Films that contain titanium compared by band gap and ionisation energy

For 12 films that contain titanium, band gap and ionisation energy were calculated with PBE in VASP 6.6.1 and are tabulated below. All crystal structures had been relaxed with PBEsol prior to these calculations.

```
crystal          crystal structure                     film  band gap (eV)  ionisation energy (eV)
TiGeO4(010)                   Cmmm                   12.9 Å          1.371                     7.8
HfTiO4(100)                 Pmn2_1                    7.8 Å          3.929                     7.4
TiSiO4(001)                   P2_1                    4.8 Å          0.924                     6.3
SrTiO3(100)                 I4/mcm                   11.0 Å          2.555                     6.3
Sr2ZrTiO6(100)                I4/m                   11.2 Å          2.992                     6.1
Hf2Ti2SeO7(100)                  –  12 Å, Se at the surface          1.305                     6.0
TiSnSe4(110)                  Imma                   10.4 Å          0.493                     5.7
Ti2InN3(10-10)               P-3m1                    5.3 Å          0.876                     5.4
TiO2(001)                 P4_2/mnm                    4.4 Å          1.371                     5.4
Hf2Ti2TeO7(100)                  –  12 Å, Te at the surface          0.493                     5.1
TiSiGeC(11-20)                P3m1                    7.3 Å          0.384                     4.4
Ti2CO2(100)                  I-4m2                    9.8 Å          0.194                     4.3
```

The ionisation energy ranges from 4.3 eV for Ti2CO2(100) to 7.8 eV for TiGeO4(010). Where the band gap is larger, the ionisation energy is usually higher too. Compared with TiGeO4(010), Sr2ZrTiO6(100) has a larger band gap, 2.992 eV against 1.371 eV, but a lower ionisation energy, 6.1 eV against 7.8 eV. TiO2(001) and TiSiO4(001) also deviate, since TiO2(001) has the larger band gap (1.371 eV vs. 0.924 eV) but the lower ionisation energy (5.4 eV vs. 6.3 eV). A mean ionisation energy of 6.1 eV holds for the 9 crystals that contain oxygen, compared with 5.2 eV for the others.